Gathered in the table are 10 films with (110) faces, together with their ionisation energy, electron affinity and minimum direct gap as calculated with SIESTA 5.4.2 using PBE+D3. All crystals were first relaxed at the PBEsol level, and these structures were then used throughout.

```
crystal         crystal structure    film  ionisation energy (eV)  electron affinity (eV)  minimum direct gap (eV)
Ag3IBr2(110)               I4/mmm  11.6 Å                   5.217                   3.892                      1.7
Cs2InAgF6(110)              Fm-3m  12.7 Å                   5.789                   3.527                      2.3
SiO2(110)                  rutile   5.9 Å                   8.138                   4.174                      4.0
MgO(110)                rock salt  11.9 Å                   4.346                   2.159                      2.2
ZnSnSb2(110)                I-42d   4.4 Å                   4.698                   4.116                      0.9
CsSrCl3(110)                 Cmcm   8.3 Å                   6.642                   1.543                      5.1
NaAgO(110)                 I4/mmm  19.9 Å                   3.799                   2.360                      1.5
LuPO4(110)               I4_1/amd   7.2 Å                   7.267                   2.711                      4.6
Rb2Se3(110)                Cmc2_1   6.2 Å                   3.626                   2.195                      1.4
MgZnO2(110)                P4/mmm   8.5 Å                   4.481                   2.952                      2.8
```

Taken together, the entries show the minimum direct gap growing with the ionisation energy in most cases, so that a higher ionisation energy mostly goes with a larger minimum direct gap. One pair that goes against it is Ag3IBr2(110) and MgZnO2(110). Although Ag3IBr2(110) has the higher ionisation energy, 5.217 eV compared with 4.481 eV, its minimum direct gap of 1.7 eV is smaller than the 2.8 eV of MgZnO2(110).